The table lists the calculated distance to the site's neighbours and change in volume per atom of 18 point defects in crystals that contain cobalt. All values were obtained with SevenNet-l3i5 in SevenNet.

| crystal | crystal structure | defect | mean distance to neighbours (Å) | change in volume (%) |
|---|---|---|---|---|
| Li2FeCoP2 | P-4m2 | Cu-doped, cell of 24 atoms | 2.707 | -2.5 |
| CoNiO2 | R-3m | H-doped, cell of 28 atoms | 2.071 | -1.0 |
| Co | fcc | 12.5% Ni | 2.485 | -0.8 |
| FeCo2Ge | Heusler | Si-doped, cell of 32 atoms | 2.417 | -0.7 |
| FeCoPt2 | P4/mmm | Mn-doped, cell of 32 atoms | 2.716 | -0.6 |
| Fe2CoNi5 | Pmmm | Cr-doped, cell of 32 atoms | 2.476 | 0.0 |
| AlCo4CuSe8 | F-43m | 12.5% As | 2.388 | 0.1 |
| CoRu | P3m1 | 25% Fe | 2.629 | 0.2 |
| CoNi2 | I4/mmm | Fe-doped, cell of 27 atoms | 2.477 | 0.4 |
| Fe6Co3Ni2Pd | Cmmm | 8.33% Ru | 2.555 | 0.5 |
| CoSi2 | fluorite | Cr-doped, cell of 24 atoms | 2.358 | 0.5 |
| NbCoPb | half-Heusler | Zr-doped, cell of 24 atoms | 2.654 | 0.8 |
| FeCo5 | Cm | 3.33% Ru | 2.482 | 1.1 |
| TaCo2 | cubic Laves | Pt-doped, cell of 24 atoms | 2.468 | 2.0 |
| CoNi3Si8 | Pmmm | 12.5% As | 2.593 | 2.1 |
| NbCo3 | P4/mmm | 16.7% Pt, −2% biaxial strain in the (001) plane | 2.593 | 2.9 |
| CoSi | P2_13 | Nb-doped, cell of 32 atoms | 2.661 | 3.2 |
| MgCoGeO4 | Imma | In-doped, cell of 28 atoms | 2.161 | 3.6 |

Within this table, knowing the change in volume per atom of a crystal does not indicate its distance to the site's neighbours. The distance to the site's neighbours is largest for Mn-doped FeCoPt2, at 2.716 Å, and smallest for H-doped CoNiO2, at 2.071 Å.